Computed density of states near the Fermi level and work function of films that contain titanium

This memo covers 13 films that contain titanium. For each one the table gives density of states near the Fermi level and work function, as calculated with PBEsol in SIESTA. We did not relax the structures in this step. That had already been done with r2SCAN.

```
crystal          crystal structure    film  DOS within 0.2 eV of the Fermi level (states/eV per atom)  work function (eV)
HfTiNbN3(11-20)               P3m1   9.3 Å                                                       0.46               2.872
ZrTiSi4(001)                  C2/m  14.4 Å                                                       0.26               4.084
ZrHf3Ti2N6(100)               C2/m  14.1 Å                                                       0.40               2.779
ZrTi2CN2(110)                 I4mm   8.7 Å                                                       0.27               2.778
HfTi3(0001)               P6_3/mmc   4.7 Å                                                       1.61               3.448
TiNiGe2(100)                Pmn2_1   7.7 Å                                                       0.63               4.245
TiMoN2(10-10)                P-3m1   4.9 Å                                                       0.56               4.084
TiGaNi(10-10)                P-62m  11.6 Å                                                       0.83               3.953
TiNbC2(11-20)                 R-3m   4.6 Å                                                       0.61               3.667
TiNb2Mo3(110)               P4/mmm   4.5 Å                                                       1.50               4.229
Hf2TiC3(110)                I4/mmm   9.0 Å                                                       0.17               3.967
TiV2C2(11-20)                 R-3m   8.8 Å                                                       0.61               3.285
TiAlCoRu(110)                F-43m   8.3 Å                                                       0.56               4.335
```

Knowing the work function of a crystal here tells you little about its density of states near the Fermi level.